Films that contain copper: density of states near the Fermi level, mean nearest-neighbour distance and work function

What follows is a table of 10 films that contain copper. The density of states near the Fermi level, mean nearest-neighbour distance and work function in it were calculated at the PBEsol level with GPAW.

| crystal | crystal structure | film | DOS within 0.2 eV of the Fermi level (states/eV per atom) | mean nearest-neighbour distance (Å) | work function (eV) |
|---|---|---|---|---|---|
| Hf4CuAg(100) | C2/m | 17.0 Å | 1.16 | 2.837 | 3.958 |
| YCu(110) | – | 7 Å, Y at the surface | 0.88 | 2.874 | 3.248 |
| CuO(101) | P4_2/mmc | 7.6 Å | 0.69 | 1.867 | 5.461 |
| Ni2CuSn(100) | Ama2 | 8.5 Å | 0.66 | 2.521 | 4.773 |
| LaCu2Ge2(100) | I4/mmm | 8.4 Å | 0.50 | 2.550 | 3.980 |
| Al4CuAu(100) | I422 | 12.3 Å | 0.38 | 2.545 | 4.366 |
| ZnCu2(100) | I4/mmm | 3.9 Å | 0.36 | 2.487 | 4.262 |
| AlCu(110) | P4/mmm | 6.0 Å | 0.35 | 2.533 | 4.513 |
| CuAg(001) | P4/nmm | 21.5 Å | 0.29 | 2.580 | 4.558 |
| CuAu(100) | Pmmn | 5.6 Å | 0.28 | 2.523 | 4.835 |

Of all the entries, CuO(101) has the smallest mean nearest-neighbour distance (1.867 Å), while YCu(110) has the largest (2.874 Å). There is a general tendency for the mean nearest-neighbour distance to be smaller when the work function is larger, but it is a tendency, not a strict rule. CuAg(001) and ZnCu2(100) go against the trend. The work function is larger for CuAg(001) (4.558 eV versus 4.262 eV), but the mean nearest-neighbour distance of CuAg(001) (2.580 Å) is larger than that of ZnCu2(100) (2.487 Å).